# Crystals that contain tellurium compared by effective electron mass and band gap

Below are 13 crystals that contain tellurium. For each, the table gives effective electron mass and band gap, calculated with PBE in CP2K 2026.2. Before these calculations, the crystal structures had been relaxed with another method, LDA. A known pattern: band gaps from PBE are usually smaller than in measurements.

```
crystal       structure  electron mass (mₑ)  band gap (eV)
BaSrTe2O6            Pm                1.40          2.064
Li4TeSeO6            P1                1.10          3.178
Li2TeO3              Cc                0.96          2.683
Hf2TeSO2           P2_1                0.94          1.874
Zr2TeSO2           P2_1                0.91          1.521
ZrHf3Te2S2O4         P1                0.73          1.741
K2TeCl6           Fm-3m                0.45          2.241
Tl2TeCl6          Fm-3m                0.45          2.245
Li2Zn3Te4         P-43m                0.12          1.556
Na2Zn3Te4         P-43m                0.09          1.052
Mg2CdHg2Te5       I-4m2                0.07          0.660
Zn5CdTe6           C222                0.07          0.545
MgZnCdHg3Te6         P1                0.04          0.323
```

Li4TeSeO6 has the largest band gap in the table, at 3.178 eV. MgZnCdHg3Te6 has the smallest band gap, at 0.323 eV. Crystals with a larger band gap mostly have a larger effective electron mass as well. The trend is not strict.

Not every crystal fits. Tl2TeCl6 has a larger band gap than Hf2TeSO2 (2.245 eV against 1.874 eV), but a smaller effective electron mass (0.45 mₑ against 0.94 mₑ). Another case goes against the trend. Compare K2TeCl6 with Zr2TeSO2. For band gap, K2TeCl6 leads with 2.241 eV, while Zr2TeSO2 has 1.521 eV. For effective electron mass, the order does not follow: K2TeCl6 has 0.45 mₑ, Zr2TeSO2 has 0.91 mₑ, so the value for K2TeCl6 is smaller.